Table of work function and maximum atomic spin moment for films with (100) faces

The table holds calculated work function and maximum atomic spin moment. It covers 10 films with (100) faces. The method is PBE, and the program is VASP.

```
crystal           crystal structure                     film  work function (eV)  max. spin moment of an atom (μB)
TiAu3(100)                   I4/mmm                    6.4 Å                4.76                               0.0
Al2CoNi(100)                 I4/mmm                   10.1 Å                4.82                               0.1
YTiSi(100)                   P4/nmm                   10.1 Å                3.52                               0.4
VAl3(100)                    I4/mmm                    3.8 Å                4.33                               1.4
AlCo3Ni2Ir2(100)                  –  10 Å, Al at the surface                4.58                               1.7
CoPd(100)                      C2/m                    8.7 Å                4.90                               2.0
FeW2B2(100)                    Immm                    7.9 Å                4.76                               2.1
FeNi(100)                    P4/nmm                    7.5 Å                4.21                               2.9
FeCl2(100)                   rutile                   11.9 Å                5.68                               3.5
MnFe2Co3(100)                     –   8 Å, Mn at the surface                3.86                               3.9
```

- The maximum atomic spin moment ranges from 0.0 μB for TiAu3(100) to 3.9 μB for MnFe2Co3(100).
- In this table, maximum atomic spin moment and work function show no clear relation.
- The 4 crystals that contain iron have a mean maximum atomic spin moment of 3.1 μB. The others have a mean of 0.9 μB.